## Bulk modulus, density and Debye temperature across a set of crystals that contain lead

The table lists bulk modulus, density and Debye temperature for 19 crystals that contain lead, all calculated with MACE-MPA-0 in MACE.

```
crystal          structure  bulk modulus (GPa)  density (g/cm³)  elastic Debye temperature (K)
Pb4Se3S              Pm-3m               45.22            7.713                         182.71
CuPbO2              P4/mmm              103.44            8.845                         282.90
ZrTaPb2O6            Fm-3m              152.41            9.100                         337.47
ZnSn2PbO6               R3              141.39            7.688                         394.03
Pb4Te3S              Pm-3m               38.58            7.655                         165.71
ThPbBr6              P-31c               12.85            4.870                         118.43
Si4Ge4SnPb3             Cm               50.57            5.829                         201.18
Mg2In2HgPb              Pm               35.45            7.468                          98.76
FeRuPb2O6            Fm-3m              164.99            8.717                         361.97
SnPb3O6                R-3               93.35            9.215                         309.30
Cu2GePbSe2S2            C2               44.22            5.739                         155.95
Mg2Pb         antifluorite               32.61            5.141                         182.16
GeSnPb2Se4          P4/mmm               47.65            6.849                         198.81
V4Ni4Si3Pb           P-43m              137.73            6.837                         383.75
Ba4Sn5PbO15         P4/mmm              134.69            7.272                         454.10
Ti3Pb2O8              C2/m               97.09            6.208                         335.90
Ge5Pb                 P3m1               56.19            6.043                         228.40
Sc2CoPb             P4/mmm               73.85            7.472                         250.11
MnCu2PbS4            I-42m               55.73            5.130                         161.28
```

The bulk modulus is highest for FeRuPb2O6 (164.99 GPa) and lowest for ThPbBr6 (12.85 GPa). As a rule, a higher Debye temperature goes with a higher bulk modulus in this table. Against the trend, the bulk modulus of Pb4Se3S (45.22 GPa) is lower than that of MnCu2PbS4 (55.73 GPa), even though the Debye temperature of Pb4Se3S is higher, 182.71 K against 161.28 K. In Mg2Pb versus Cu2GePbSe2S2 the tendency breaks down too. Although Mg2Pb has the higher Debye temperature, at 182.16 K against 155.95 K, the bulk modulus of Mg2Pb (32.61 GPa) is lower than that of Cu2GePbSe2S2 (44.22 GPa). A mean bulk modulus of 126.77 GPa belongs to the 7 crystals that contain oxygen. For the remaining crystals it is 52.55 GPa.